Listed are 12 elemental crystals together with their density and volume per atom. The values were calculated in VASP 6.6.1 with PBE.

| crystal | density (g/cm³) | volume per atom (Å³) |
|---|---|---|
| Mn (C2/m) | 8.5 | 10.7 |
| Co (P4/mmm) | 7.6 | 12.9 |
| Ni (Ia-3) | 6.9 | 14.1 |
| Eu (hcp) | 6.2 | 41.0 |
| Zr (R-3) | 6.1 | 24.8 |
| Y (fcc) | 4.6 | 32.4 |
| Y (C2/c) | 4.6 | 32.4 |
| Sr (I4/mmm) | 2.7 | 54.4 |
| Al (I4mm) | 2.6 | 16.9 |
| C (P4mm) | 2.3 | 8.8 |
| Mg (C2/m) | 1.7 | 23.1 |
| Li (P2_1) | 0.6 | 20.1 |

Among the crystals listed, Sr has the largest volume per atom, at 54.4 Å³, and C the smallest, at 8.8 Å³. The values of the volume per atom and of the density appear largely unrelated in the present selection. For any crystal, the density is the mean atomic mass over the volume per atom. When these are given in u and Å³, a factor of 1.6605 converts the result to g/cm³.